## Surface energy and mean nearest-neighbour distance of films that contain hafnium

The table lists surface energy and mean nearest-neighbour distance for 10 films that contain hafnium, all calculated with SevenNet-0 in SevenNet.

\begin{tabular}{lrrrr}
\hline
crystal & crystal structure & film & surface energy (J/m²) & mean nearest-neighbour distance (Å) \\
\hline
ZrHfSi2(100) & P2\_1/m & 10.6 Å & 1.786 & 2.6005 \\
HfNi(001) & Cmcm & 6.1 Å & 1.819 & 2.5643 \\
HfMnGe(10-10) & P-62m & 11.3 Å & 1.918 & 2.5595 \\
HfPbS3(010) & Pnma & 3.8 Å & 0.281 & 2.4600 \\
HfCoIrSi2(110) & Cmme & 9.5 Å & 1.577 & 2.3620 \\
HfC(001) & rock salt & 11.6 Å & 1.720 & 2.2714 \\
ScHf2C3(10-10) & P-3m1 & 11.3 Å & 3.368 & 2.2377 \\
BaSrHf2O6(100) & I-42m & 5.8 Å & 0.928 & 2.1082 \\
HfSnO4(010) & Cmmm & 3.4 Å & 1.705 & 2.0512 \\
HfO2(001) & rutile & 4.9 Å & 2.200 & 1.9943 \\
\hline
\end{tabular}

Range of mean nearest-neighbour distance: from 1.9943 Å for HfO2(001) up to 2.6005 Å for ZrHfSi2(100). In this table the mean nearest-neighbour distance and the surface energy show no clear relation.